**Computed change in volume per atom and substitution energy for silicon-doped crystals that contain oxygen**

All entries in the table come from PBEsol calculations in the unnamed code and give the change in volume per atom and substitution energy of 16 silicon-doped crystals that contain oxygen.

```
crystal      crystal structure                      defect  change in volume (%)  substitution energy (eV)
ZrO2                    P2_1/c  Si-doped, cell of 24 atoms                 2.686                       8.9
LiTaO3                     R3c  Si-doped, cell of 40 atoms                 3.770                       8.9
TaNbAl2N4O2                 P1  Si-doped, cell of 30 atoms                 3.626                       5.1
RuO2                  P4_2/mnm  Si-doped, cell of 24 atoms                 4.955                       4.8
Al3InO6                     R3  Si-doped, cell of 40 atoms                 0.275                       2.9
Sc2AlInO6                   R3  Si-doped, cell of 40 atoms                 0.576                       2.7
YScAlInO6                   R3  Si-doped, cell of 40 atoms                -1.057                       2.2
Ba3SnO                   Pm-3m  Si-doped, cell of 35 atoms                -0.750                       1.3
Na7Al3O8                   P-1  Si-doped, cell of 36 atoms                 1.351                       0.9
LiC2O2                    C2/m  Si-doped, cell of 50 atoms                 1.469                      -0.2
Sc6In2O                  Fm-3m  Si-doped, cell of 36 atoms                -1.416                      -0.2
Ga3InCu4O8                P2/m  Si-doped, cell of 32 atoms                -0.257                      -0.4
AlGa3O6                     Cm  Si-doped, cell of 30 atoms                 0.621                      -0.5
BaIn2O4                 P2_1/m  Si-doped, cell of 28 atoms                -1.816                      -0.9
Zn2AsHO5                   P-1  Si-doped, cell of 36 atoms                -1.876                      -2.4
La2MgGeO6                  R-3  Si-doped, cell of 40 atoms                -1.468                      -3.1
```

In most cases, the higher the substitution energy, the larger the change in volume per atom. The trend does not hold for Si-doped YScAlInO6 and Si-doped AlGa3O6, among others: Si-doped YScAlInO6 has the higher substitution energy of the two (2.2 eV against -0.5 eV) but a smaller change in volume per atom (-1.057 % against 0.621 %). Si-doped Al3InO6 and Si-doped LiC2O2 likewise deviate from the trend. With 2.9 eV, the substitution energy of Si-doped Al3InO6 is higher than the -0.2 eV of Si-doped LiC2O2, but the change in volume per atom of Si-doped Al3InO6 is smaller: 0.275 % against 1.469 %.

Only neutral defects are considered, and the pure elements serve as the reservoir for exchanged atoms.